The 8 crystals of three elements in the table are listed with their formation energy, mean nearest-neighbour distance and effective electron mass. These were obtained from calculations with PBE in VASP. The mean atomic mass is not a calculated result. It follows from the formula.

| crystal | structure | mean atomic mass (u) | formation energy (eV/atom) | mean nearest-neighbour distance (Å) | electron mass (mₑ) |
|---|---|---|---|---|---|
| NaLi7O4 | R-3m | 11 | -1.5122 | 1.840 | 0.49 |
| Li3GeC2 | Imm2 | 20 | 0.2754 | 1.882 | 0.80 |
| Hf2GeN4 | Pm | 69 | -0.9668 | 1.954 | 0.41 |
| MgRh2O4 | spinel | 42 | -1.2961 | 2.036 | 0.61 |
| MgSnO2 | Pm | 44 | -1.8209 | 2.052 | 0.66 |
| GaAlN2 | R-3m | 31 | -0.5864 | 2.071 | 0.32 |
| TaBiSe4 | C2/c | 118 | -0.4801 | 2.566 | 0.38 |
| RbLiSe | half-Heusler | 57 | -0.8728 | 3.202 | 0.31 |

Crystals with a larger mean nearest-neighbour distance mostly have a smaller effective electron mass. An exception: MgSnO2, with a larger mean nearest-neighbour distance than NaLi7O4 (2.052 Å against 1.840 Å), has an effective electron mass of 0.66 mₑ, which is larger than the 0.49 mₑ of NaLi7O4.

The effective electron mass ranges from 0.31 mₑ for RbLiSe to 0.80 mₑ for Li3GeC2. Compare MgSnO2 and GaAlN2: mean nearest-neighbour distance 2.052 Å and 2.071 Å, effective electron mass 0.66 mₑ and 0.32 mₑ. The first pair is close, the second is not.